### Point defects in crystals that contain tin: calculated distance to the site's neighbours and change in volume per atom

Each of the 11 point defects in crystals that contain tin in the table was calculated with PET-MAD-S 1.6 in UPET 0.3.1, and the columns give the resulting distance to the site's neighbours and change in volume per atom.

| crystal | crystal structure | defect | mean distance to neighbours (Å) | change in volume (%) |
|---|---|---|---|---|
| Cd6SnSb | P4/mmm | 4.17% Pb | 3.2673 | 1.143 |
| Zr2Hf3Sn | Pmm2 | 25% Pb | 3.1797 | 0.594 |
| Sn2TeSe | R-3m | 14.3% As | 2.9462 | -0.985 |
| Sn3Pb3SeS5 | Cm | 16.7% Li | 2.9110 | -2.475 |
| Nb3Sn | Pm-3n | As-doped, cell of 32 atoms | 2.8814 | -1.269 |
| InAuSn2 | P-6m2 | 25% Zn | 2.8522 | -0.419 |
| ZnSnAs2 | R3m | 12.5% Se | 2.5941 | 1.501 |
| Si2Ge5Sn | P3m1 | Tl-doped, cell of 32 atoms | 2.5932 | 0.092 |
| Si3Ge4Sn3 | Cm | Al-doped, cell of 30 atoms | 2.5737 | 0.552 |
| Ge3Sn | P-4m2 | 4.17% Al | 2.4941 | -0.226 |
| TiSn3Se4S4 | Cm | F-doped, cell of 24 atoms | 2.4328 | 0.571 |

Of all entries, ZnSnAs2 with 12.5% Se has the largest change in volume per atom, 1.501 %, and Sn3Pb3SeS5 with 16.7% Li the smallest, -2.475 %. The distance to the site's neighbours does not follow the change in volume per atom in any clear way here.